We report the maximum zone-centre phonon frequency without LO shift and mean nearest-neighbour distance of 8 crystals that contain bromine. Each value was calculated with PBEsol, as implemented in VASP.

| crystal | structure | max. phonon at Γ, no LO shift (cm⁻¹) | mean nearest-neighbour distance (Å) |
|---|---|---|---|
| KLaBrN | R3m | 369.41 | 2.768 |
| NaSr2BrO6 | Fm-3m | 713.58 | 2.028 |
| Cs2BrF | Heusler | 108.21 | 3.473 |
| K2HBrO | P2_1/m | 3643.28 | 2.038 |
| SrHgAsBr | Pmm2 | 216.36 | 2.812 |
| CsCaI2Br | Pmmm | 226.63 | 3.172 |
| K3LaBr6 | Fm-3m | 185.03 | 3.162 |
| Na2IBrO6 | Cm | 870.97 | 1.845 |

Values of the mean nearest-neighbour distance lie between 1.845 Å, for Na2IBrO6, and 3.473 Å, for Cs2BrF. The mean nearest-neighbour distance mostly decreases as the maximum zone-centre phonon frequency without LO shift increases. The trend does not hold for K2HBrO and NaSr2BrO6. Although the maximum zone-centre phonon frequency without LO shift of K2HBrO is higher (3643.28 cm⁻¹ compared with 713.58 cm⁻¹), its mean nearest-neighbour distance is larger, at 2.038 Å against 2.028 Å. Some of these crystals exist only on paper, and calculations of this kind cannot show whether all of them can be made.